Calculations with PW91 in SIESTA 5.4.2 supply the elastic constant C13, elastic constant C11 and elastic constant C44 of 9 crystals of space group P4/mmm, and the table collects the results.

| crystal | C13 (GPa) | C11 (GPa) | C44 (GPa) |
|---|---|---|---|
| LuAlIn2 | 41 | 102.68 | 29.7 |
| LuGaIn2 | 46 | 93.78 | 27.0 |
| LuIn2Ge | 47 | 93.59 | 22.6 |
| ScInN2 | 116 | 349.65 | 126.5 |
| LuIn2Si | 49 | 99.92 | 24.5 |
| Cd2SeS | 40 | 110.10 | 29.5 |
| Ba2ZrHfO6 | 80 | 277.14 | 91.9 |
| Ba2SnPbO6 | 52 | 235.55 | 63.2 |
| Al2NiRh | 151 | 250.29 | 114.2 |

- If we order the crystals by elastic constant C11, we see that those with a higher elastic constant C11 mostly also have a higher elastic constant C44, though not in every case.
- Compare LuIn2Si with LuGaIn2: LuIn2Si has the higher elastic constant C11, 99.92 GPa against 93.78 GPa, while its elastic constant C44 of 24.5 GPa is lower than the 27.0 GPa of LuGaIn2.
- If we separate out the 4 crystals that contain lutetium, their mean elastic constant C44 is 25.9 GPa, while the others average 85.1 GPa.